Below are defect formation energy, gap between filled and empty levels and maximum shift of a host atom of 7 point defects in crystals that contain sulfur. All values were calculated with r2SCAN+rVV10 in the unnamed code.

```
crystal,crystal structure,defect,defect formation energy (eV),gap between filled and empty levels (eV),max. shift of a host atom (Å)
WMoSe2S2,P3m1,"S-on-Se antisite (site 3 of 4), cell of 36 atoms",-0.61,0.57,0.034
WMo3Te7S,Cm,"Te vacancy (site 1 of 7), cell of 23 atoms",2.84,0.26,0.158
PbSnS2,Amm2,"Sn-on-S antisite (5-fold site), cell of 24 atoms",2.88,0.00,0.172
GaInS3,R3c,"Ga vacancy, cell of 39 atoms",5.00,0.00,0.237
BaS2,C2/c,"O interstitial, cell of 25 atoms",-1.19,1.71,0.345
Zr4Te3Se3S2,P3m1,"Zr vacancy (site 1 of 4), cell of 47 atoms",4.75,0.07,0.435
Ga8Se5S3,P3m1,"Ga vacancy (site 1 of 8), cell of 47 atoms",3.62,0.00,0.536
```

A higher defect formation energy generally goes with a smaller gap between filled and empty levels here, though not in every case. Compare the Zr vacancy in Zr4Te3Se3S2 and the Sn-on-S antisite in PbSnS2. The Zr vacancy in Zr4Te3Se3S2 has a higher defect formation energy (4.75 eV vs 2.88 eV), but its gap between filled and empty levels is larger: 0.07 eV vs 0.00 eV. Each defect is neutral, and its energy is for atoms exchanged with the pure elements.